**Computed mean nearest-neighbour distance, band gap and density for crystals of space group R3m**

We calculated the mean nearest-neighbour distance, band gap and density of 14 crystals of space group R3m using r2SCAN as implemented in the unnamed code, and the results are collected in the following table. The column of mean atomic masses is derived from the formulas and is not a result of the calculations.

```
crystal     mean nearest-neighbour distance (Å)  mean atomic mass (u)  band gap (eV)  density (g/cm³)
Si6GeC                                    2.193                    32            0.0              2.9
ZnBeTe2                                   2.501                    82            2.2              5.3
In8As4P3N                                 2.466                    83            0.0              5.4
Ga7Sb6P                                   2.588                    89            0.0              5.4
InBAs2                                    2.231                    69            0.0              5.5
ZnSnSbAs                                  2.601                    95            0.1              5.6
InCuSe2                                   2.473                    84            0.0              5.7
ZnCuO2                                    1.945                    40            0.0              5.8
HfTi3CN3                                  2.155                    47            0.0              7.6
Hg5Se4S                                   2.643                   135            0.0              7.8
NbRe3Te4S4                                2.497                   108            0.0              8.0
TaRe3Te4S4                                2.498                   115            0.0              8.5
Ti2Co7Mo4                                 2.449                    69            0.0              9.1
HfTa2Nb2C5                                2.240                    79            0.0             11.4
```

The largest mean nearest-neighbour distance in the table is found for Hg5Se4S, at 2.643 Å, and the smallest for ZnCuO2, at 1.945 Å. A larger mean nearest-neighbour distance is mostly found in crystals whose mean atomic mass is also higher. For InCuSe2 and ZnBeTe2 the tendency does not hold. With 84 u, the mean atomic mass of InCuSe2 is higher than the 82 u of ZnBeTe2, yet its mean nearest-neighbour distance, 2.473 Å, is smaller than 2.501 Å. Another case of this kind is NbRe3Te4S4, whose mean atomic mass of 108 u exceeds the 89 u of Ga7Sb6P, yet whose mean nearest-neighbour distance of 2.497 Å is smaller than the corresponding 2.588 Å.